Listed are 6 crystals that contain germanium with their shear modulus and elastic constant C12, as calculated by vdW-DF-C09 in SIESTA 5.4.2.

```json
[
  {"crystal": "Ge3Te2Se", "structure": "P3m1", "shear modulus (GPa)": 35, "C12 (GPa)": 29.41},
  {"crystal": "LiGaGe", "structure": "half-Heusler", "shear modulus (GPa)": 38, "C12 (GPa)": 34.71},
  {"crystal": "SiGe", "structure": "zinc blende", "shear modulus (GPa)": 56, "C12 (GPa)": 50.21},
  {"crystal": "Ge3C", "structure": "P3m1", "shear modulus (GPa)": 48, "C12 (GPa)": 59.02},
  {"crystal": "ScZnGe", "structure": "P-62m", "shear modulus (GPa)": 40, "C12 (GPa)": 71.97},
  {"crystal": "MgGeN2", "structure": "R-3m", "shear modulus (GPa)": 156, "C12 (GPa)": 98.58}
]
```

A general tendency is seen: as the shear modulus becomes higher, the elastic constant C12 mostly becomes higher too. An exception is seen for SiGe and ScZnGe: SiGe has the higher shear modulus of the two (56 GPa against 40 GPa), yet its elastic constant C12 is lower (50.21 GPa against 71.97 GPa). Values of the elastic constant C12 range from 29.41 GPa for Ge3Te2Se to 98.58 GPa for MgGeN2.